# Computed Poisson's ratio, shear modulus and maximum zone-centre phonon frequency without LO shift for a set of crystals of space group I4/mmm that contain selenium

We collect here the Poisson's ratio, shear modulus and maximum zone-centre phonon frequency without LO shift of 7 crystals of space group I4/mmm that contain selenium. Each value was computed with PET-MAD-S 1.6 using UPET.

| crystal | Poisson's ratio | shear modulus (GPa) | max. phonon at Γ, no LO shift (cm⁻¹) |
|---|---|---|---|
| SnPb2TeSe2 | 0.361 | 13.4 | 109.3 |
| ZnPb2TeSe2 | 0.339 | 16.3 | 147.0 |
| MgPb2TeSe2 | 0.340 | 17.0 | 169.6 |
| SnPb4Se5 | 0.294 | 22.8 | 147.1 |
| Ba2HfSe4 | 0.277 | 25.4 | 219.9 |
| Sr2HfSe4 | 0.293 | 25.6 | 242.0 |
| ThGeSe | 0.248 | 54.9 | 196.3 |

Of the crystals listed, SnPb2TeSe2 has the highest Poisson's ratio, at 0.361. The lowest Poisson's ratio belongs to ThGeSe, at 0.248. In most cases, a higher Poisson's ratio goes with a lower shear modulus. A counterexample is found in MgPb2TeSe2 and ZnPb2TeSe2. With 0.340 against 0.339, MgPb2TeSe2 has the higher Poisson's ratio. With 17.0 GPa against 16.3 GPa, its shear modulus is still higher than that of ZnPb2TeSe2. The mean Poisson's ratio is 0.347 over the 3 crystals that contain tellurium. Over all other crystals it is 0.278.